Here we turn to 9 crystals of space group R3m. Their volume per atom and density, as calculated with PBEsol in Quantum ESPRESSO 7.5, are listed in the table that follows. The mean atomic mass listed in the table follows from the formula of each crystal and does not depend on the calculations.

```
crystal     volume per atom (Å³)  mean atomic mass (u)  density (g/cm³)
CoNiRu2Si8                 13.70                    45             5.50
NaTiBrN                    15.81                    41             4.33
Ga7AsP6                    20.45                    53             4.34
Nb2Si3C5                   11.79                    33             4.65
Al3AsSe3                   21.83                    56             4.27
ZnCdO2                     13.85                    52             6.29
TiNbAlC                    14.02                    45             5.32
Si8Ge5C                    19.54                    43             3.64
AlGa4As5                   22.71                    68             4.98
```

In most cases, a crystal with a higher mean atomic mass also has a larger volume per atom, though this should be read as a tendency rather than a strict rule. The tendency does not hold for ZnCdO2 and Si8Ge5C. With a higher mean atomic mass (52 u against 43 u), ZnCdO2 still has a smaller volume per atom (13.85 Å³ against 19.54 Å³). We see the same kind of departure in CoNiRu2Si8 and NaTiBrN. Of the two, CoNiRu2Si8 has the higher mean atomic mass, with 45 u against 41 u for NaTiBrN, and yet the volume per atom of CoNiRu2Si8, 13.70 Å³, is smaller than that of NaTiBrN, 15.81 Å³. With 53 u and 52 u, Ga7AsP6 and ZnCdO2 hardly differ in mean atomic mass, and yet the volume per atom of Ga7AsP6, 20.45 Å³, is clearly distinct from that of ZnCdO2, 13.85 Å³.

Whether all of these crystals can be made is not something calculations of this kind reveal, and some exist only on paper.